**Sheets that contain lead: band gap and electron affinity**

The band gap and electron affinity below were calculated for 6 sheets that contain lead with LDA, using GPAW 26.7.0. Before these calculations, each structure was relaxed with r2SCAN+D3(BJ).

| crystal | form | band gap (eV) | electron affinity (eV) |
|---|---|---|---|
| PbI2 | 3 layers | 2.174 | 4.29 |
| HgPbTe2 | parallel, Te over Hg | 0.374 | 5.03 |
| PbF4 | 2 layers | 2.510 | 8.39 |
| SnPbI6 | 2 layers | 0.737 | 5.59 |
| PbO | 3 layers | 2.187 | 2.86 |
| ZrPbBr6 | 3 layers | 2.569 | 4.54 |

Sorting by band gap leaves the electron affinity without a clear pattern. The electron affinity is largest for PbF4, at 8.39 eV, and smallest for PbO, at 2.86 eV.